We calculated the band gap, mean nearest-neighbour distance and formation energy of 17 crystals that contain tin with r2SCAN+D3(BJ) in VASP 6.6.1. The table collects the results. Mean atomic masses are obtained from the formulas alone and are not results of the calculations.

| crystal | structure | band gap (eV) | mean nearest-neighbour distance (Å) | mean atomic mass (u) | formation energy (eV/atom) |
|---|---|---|---|---|---|
| HfSnS4 | P3m1 | 1.5 | 2.551 | 70.91 | -1.2362 |
| SnBiBr | P3m1 | 0.0 | 3.042 | 135.86 | -0.1823 |
| TiSn2S6 | P-31m | 0.3 | 2.488 | 53.07 | -0.8368 |
| Pt2SnSe6 | P-3m1 | 0.0 | 2.577 | 109.19 | -0.4377 |
| HfSnSeS3 | C2/m | 0.2 | 2.560 | 78.73 | -1.1267 |
| TaSnS4 | P-3m1 | 0.0 | 2.530 | 71.32 | -0.7208 |
| CuSn5O6 | P4mm | 0.0 | 2.147 | 62.76 | -1.2682 |
| PtSn3S8 | P-3m1 | 1.6 | 2.469 | 67.31 | -0.5766 |
| HfSn2SeS5 | Cm | 1.0 | 2.560 | 72.80 | -0.9423 |
| ZnSnN2 | P3m1 | 0.0 | 2.038 | 53.03 | -0.0596 |
| HfSnSeS3 | P3m1 | 1.1 | 2.578 | 78.73 | -1.1896 |
| PtSn3Se2S6 | Cm | 0.9 | 2.518 | 75.13 | -0.5260 |
| Sn4Se7S | Pm | 1.0 | 2.680 | 88.31 | -0.4544 |
| MgSn5O6 | P4mm | 0.6 | 2.154 | 59.49 | -1.5991 |
| SnPbBr6 | P312 | 1.8 | 2.682 | 100.67 | -1.0550 |
| ZnCdSn2O4 | Imm2 | 1.0 | 2.088 | 59.90 | -1.2275 |
| ZnCdSnO3 | P4mm | 0.0 | 2.127 | 57.42 | -1.1038 |

As a tendency, a larger mean nearest-neighbour distance is found together with a higher mean atomic mass. Against this tendency, CuSn5O6 has a higher mean atomic mass than TiSn2S6 (62.76 u and 53.07 u) and still a smaller mean nearest-neighbour distance (2.147 Å and 2.488 Å). Pt2SnSe6 is a further exception: its mean atomic mass is higher than that of Sn4Se7S (109.19 u vs. 88.31 u), yet its mean nearest-neighbour distance is smaller than that of Sn4Se7S (2.577 Å vs. 2.680 Å). The mean nearest-neighbour distance ranges from 2.038 Å for ZnSnN2 to 3.042 Å for SnBiBr.